The table lists the calculated volume per atom and density of 10 crystals of space group P-6m2, obtained at the PBE level with VASP 6.6.1. The average atomic mass came from the formula alone, not from the calculations.

| crystal | volume per atom (Å³) | density (g/cm³) | mean atomic mass (u) |
|---|---|---|---|
| Ca3S | 33.2 | 1.91 | 38.1 |
| Ge2Sb2Se | 28.8 | 5.40 | 93.6 |
| AlIn2Sb3 | 26.4 | 6.51 | 103.7 |
| MgPtS3 | 21.7 | 4.83 | 63.1 |
| Li2W | 16.3 | 6.70 | 65.9 |
| Ga5N | 16.3 | 6.16 | 60.4 |
| CaLi6N2 | 14.7 | 1.38 | 12.2 |
| ZrTi3N4 | 10.2 | 5.89 | 36.4 |
| ZrAl2N3 | 10.1 | 5.13 | 31.2 |
| PdB3 | 8.7 | 6.59 | 34.7 |

No crystal in the table exceeded the volume per atom of Ca3S, which came to 33.2 Å³, and none fell below the 8.7 Å³ of PdB3. Where the volume per atom was larger, the mean atomic mass was usually higher too.

The tendency did not hold for Ca3S and Li2W. Although Ca3S had the larger volume per atom, 33.2 Å³ against 16.3 Å³, its mean atomic mass was lower (38.1 u against 65.9 u). For the 4 crystals that contain nitrogen, the average volume per atom was 12.8 Å³. The remaining crystals averaged 22.5 Å³.